# Calculated density and volume per atom of crystals that contain phosphorus

The table below lists the density and volume per atom of 17 crystals that contain phosphorus, as calculated with PW91 in VASP 6.6.1. While the other values are calculated, the mean atomic mass is simply obtained from the chemical formula. PW91 usually gives volumes slightly larger than measured, and so densities slightly too low.

```
crystal	density (g/cm³)	volume per atom (Å³)	mean atomic mass (u)
Ga2InAsP2 (P3m1)	4.58	23.6	65.2
InP (wurtzite)	4.58	26.4	72.9
In2AsP (Cm)	4.98	28.0	83.9
Ga4Sb2AsP (Cm)	5.04	25.9	78.5
AlTlAsP (Pmm2)	5.44	25.8	84.3
ScVSbP (P6_3mc)	5.50	18.7	62.2
V6PN2 (P312)	5.63	11.9	40.5
SnP (rock salt)	5.66	22.0	74.8
InP (rock salt)	5.69	21.3	72.9
GaTlAsP (R3m)	6.04	26.1	95.0
Ni2P (P-62m)	7.29	11.3	49.5
LaRu2P2 (I4/mmm)	7.48	17.9	80.6
Na2Re2AsP (P4mm)	7.63	19.0	87.4
Ni6As2P (P-6)	8.01	12.3	59.2
HfMoPC (P3m1)	9.51	13.9	79.4
WP (WC type)	12.12	14.7	107.4
WP (NiAs type)	12.13	14.7	107.4
```

As a broad tendency, the crystals with a larger volume per atom are the ones with a lower density, though not in every case. Not every pair fits the tendency. The volume per atom of Na2Re2AsP (19.0 Å³) is larger than that of V6PN2 (11.9 Å³), but the density of Na2Re2AsP, 7.63 g/cm³, is higher than the 5.63 g/cm³ found for V6PN2. Density is the mean atomic mass divided by the volume per atom, so a crystal with more room per atom can still be denser if its atoms are heavy enough. This is the case for Na2Re2AsP: its atoms average 87.4 u, while those of V6PN2 average 40.5 u. The tendency is broken by WP (WC type) and Ni2P as well, since WP (WC type) has the larger volume per atom (14.7 Å³ against 11.3 Å³) while its density, 12.12 g/cm³, is higher than the 7.29 g/cm³ of Ni2P. The atoms of WP (WC type) take up more room than those of Ni2P, yet WP (WC type) is denser. The reason lies in their mass, since the mean atomic mass is 107.4 u for WP (WC type) and only 49.5 u for Ni2P, and density follows from mass divided by volume per atom. For the 4 entries that contain indium, the density averages 4.96 g/cm³, compared with 7.50 g/cm³ for all other entries.